In the table, 11 point defects in crystals that contain gallium are listed together with their distance to the site's neighbours and change in volume per atom, obtained from CHGNet 0.3.0 calculations performed in the chgnet package.

| crystal | crystal structure | defect | mean distance to neighbours (Å) | change in volume (%) |
|---|---|---|---|---|
| GaIn3As4 | R3m | 16.7% Zn | 2.50 | −3.19 |
| AlGa4InSb6 | P3m1 | Zn-doped, cell of 36 atoms | 2.66 | −0.64 |
| Ga3Sb2As | I-4m2 | 20% Se | 2.65 | 0.43 |
| Al3Ga2InN6 | Cm | C-doped, cell of 36 atoms | 2.02 | 0.73 |
| Al5GaAs2P4 | Cm | Ge-doped, cell of 36 atoms | 2.48 | 0.74 |
| AlGa5P6 | P3m1 | 5% Sn | 2.55 | 0.95 |
| SrGaSnH | P3m1 | Bi-doped, cell of 36 atoms | 2.96 | 1.07 |
| GaInO3 | R32 | 16.7% N | 2.11 | 1.26 |
| GaInAs2 | P-4m2 | Sn-doped, cell of 32 atoms | 2.68 | 1.56 |
| GaAlP2 | P3m1 | 16.7% Se | 2.59 | 2.18 |
| Ga3AlN4 | Pm | Cd-doped, cell of 32 atoms | 2.20 | 2.34 |

When the change in volume per atom is compared with the distance to the site's neighbours across the table, no systematic trend emerges. A mean change in volume per atom of −0.06 % is obtained for the 5 crystals that contain indium, compared with 1.28 % for the others. For GaIn3As4 with 16.7% Zn and Ge-doped Al5GaAs2P4, the distances to the site's neighbours agree closely (2.50 Å and 2.48 Å), while the change in volume per atom is −3.19 % for the first and 0.74 % for the second.